## A table of minimum direct gaps for crystals that contain strontium

The table lists the minimum direct gaps of 20 crystals that contain strontium, which I calculated with HSEsol in the unnamed code. The calculations start from structures previously relaxed with PBEsol. Only the mean atomic mass is not a calculated quantity here, since it follows from the formula.

```
crystal             structure  minimum direct gap (eV)  mean atomic mass (u)
SrTiO3                   P4mm                    3.727                    37
Sr2MgMoO6                I4/m                    3.567                    39
Sr2ZrTiO6                P4mm                    3.829                    41
Sr2ZrTiO6                I4/m                    4.244                    41
Sr2ZrTiO6              P4/mmm                    3.672                    41
BaSrTi2O6                 R3m                    3.511                    42
Sr2TiSnO6              P4/mmm                    3.850                    44
Sr2TiSnO6                I4/m                    4.685                    44
SrSc2HfO6                Imm2                    5.544                    45
Sr2HfTiO6                I4/m                    4.339                    50
Sr2HfTiO6              P4/mmm                    3.607                    50
SrSnO3       cubic perovskite                    3.890                    51
Ba2SrZr3O9               Pmm2                    5.023                    52
Sr2TiPbO6                I4/m                    3.173                    53
BaSrZn2S2O2              Amm2                    3.663                    56
Ba2SrSn3O9             P4/mmm                    3.255                    57
Ba3SrTa2O9              P-3m1                    5.056                    67
Ba2SrHf3O9               Pmm2                    5.354                    69
SrZnTeO                  Cmcm                    1.241                    74
SrHf2PbO6               I-42m                    4.532                    75
```

I find no clear link between the minimum direct gap and the mean atomic mass in this set. The mean minimum direct gap is 4.675 eV for the 5 crystals that contain hafnium and 3.759 eV for the remaining ones. The minimum direct gap ranges from 1.241 eV for SrZnTeO to 5.544 eV for SrSc2HfO6. For SrTiO3 the minimum direct gap is 3.727 eV and the mean atomic mass 37 u. For BaSrZn2S2O2 the minimum direct gap is similar at 3.663 eV, but the mean atomic mass is clearly different at 56 u.